# Computed Young's modulus and elastic constant C44 for crystals of space group I-4

Here are the Young's modulus and elastic constant C44 of 13 crystals of space group I-4. None of these values is taken from experiment: each comes from my own MACE-MPA-0 calculation in MACE.

```
crystal      Young's modulus (GPa)  C44 (GPa)
CaCu2PbSe4                   13.07       8.69
CaCu2GeSe4                   28.31      11.38
MgZnSn2Sb4                   34.03      16.97
MgCu4O5                      40.09      36.33
MgZnSi2Sb4                   42.57      21.64
ZnCu2SnO4                    45.17      23.02
AlCdCuHgSe4                  46.82      26.09
AlPO4                        52.55      17.49
MgCd4O5                      63.63      37.10
Al4Sb2AsP                    83.30      43.51
Mg4SiSnO8                    95.74      50.01
Mg4SiGeO8                   109.07      64.28
ZrNbSi2O8                   258.65      87.52
```

In this table ZrNbSi2O8 has the highest elastic constant C44, 87.52 GPa, and CaCu2PbSe4 the lowest, 8.69 GPa. Crystals with a higher Young's modulus mostly have a higher elastic constant C44 as well. One counterexample is AlPO4 compared with MgCu4O5. Its Young's modulus is higher (52.55 GPa versus 40.09 GPa), while its elastic constant C44 is lower (17.49 GPa versus 36.33 GPa). Of the crystals in the table, 4 contain silicon. Their mean elastic constant C44 is 55.86 GPa, against 24.51 GPa for the remaining ones.